This table gives calculated defect formation energy and maximum shift of a host atom of 11 point defects in crystals that contain carbon. The calculations were done with MACE-MPA-0 in MACE.

| crystal | crystal structure | defect | defect formation energy (eV) | max. shift of a host atom (Å) |
|---|---|---|---|---|
| Cr2W2CN | P4mm | C-on-N antisite, cell of 24 atoms | 0.155 | 0.113 |
| HfTi3CN3 | P4/mmm | Ti-on-Hf antisite, cell of 32 atoms | 0.015 | 0.039 |
| C | I4_1/amd | O interstitial, −1% biaxial strain in the (001) plane, cell of 33 atoms | 9.431 | 0.455 |
| TaNbC2 | R-3m | O interstitial, cell of 33 atoms | 2.225 | 0.257 |
| TaC | rock salt | O interstitial, cell of 33 atoms | 2.450 | 0.279 |
| ZrC | rock salt | Zr interstitial, cell of 55 atoms | 9.475 | 0.445 |
| Ti8C5 | R-3m | C vacancy (site 2 of 3), cell of 25 atoms | −0.250 | 0.069 |
| Si3GeSnC3 | P3m1 | H interstitial, cell of 33 atoms | 1.024 | 0.218 |
| HfC | zinc blende | Hf interstitial, cell of 33 atoms | 0.690 | 0.243 |
| VSi3C4 | P3m1 | C vacancy (site 2 of 4), cell of 31 atoms | 1.757 | 0.269 |
| ScAlCO | P6_3mc | C vacancy, cell of 31 atoms | 2.178 | 0.065 |

No crystal in the table exceeds the defect formation energy of the Zr interstitial in ZrC, 9.475 eV, and none falls below that of the C vacancy in Ti8C5, −0.250 eV. For most crystals, the larger the maximum shift of a host atom, the higher the defect formation energy. Compare the Hf interstitial in HfC and the C vacancy in ScAlCO. With 0.243 Å, the maximum shift of a host atom of the Hf interstitial in HfC is larger than the 0.065 Å of the C vacancy in ScAlCO, yet its defect formation energy, 0.690 eV, is lower than 2.178 eV.

All defects are treated as neutral. Their energies refer to exchange of atoms with the pure elements.